# Crystals of space group P4mm that contain gold and their calculated volume per atom, maximum atomic spin moment and degree of spin polarisation near the Fermi level

The table lists the volume per atom, maximum atomic spin moment and degree of spin polarisation near the Fermi level of 6 crystals of space group P4mm that contain gold, calculated with PBEsol in VASP 6.6.1.

| crystal | volume per atom (Å³) | max. spin moment of an atom (μB) | degree of spin polarisation (%) |
|---|---|---|---|
| Co3Au3Ru2 | 13.8 | 1.745 | 30 |
| ZnCo3Au3Pd | 13.9 | 1.841 | 73 |
| Fe2Co3Au3 | 13.3 | 2.905 | 59 |
| NdYAu2Bi4 | 25.6 | 3.100 | 46 |
| Mn2Au2SbAs | 17.7 | 3.555 | 10 |
| SmYAu2Bi4 | 25.6 | 5.429 | 60 |

Maximum atomic spin moment and volume per atom broadly go together in this set, with a larger maximum atomic spin moment usually matched by a larger volume per atom. The tendency does not hold for Fe2Co3Au3 and Co3Au3Ru2. Although Fe2Co3Au3 has a larger maximum atomic spin moment (2.905 μB, against 1.745 μB for Co3Au3Ru2), its volume per atom of 13.3 Å³ is smaller than the 13.8 Å³ of Co3Au3Ru2. For the 3 crystals that contain cobalt, the volume per atom averages 13.7 Å³. The remaining crystals average 23.0 Å³.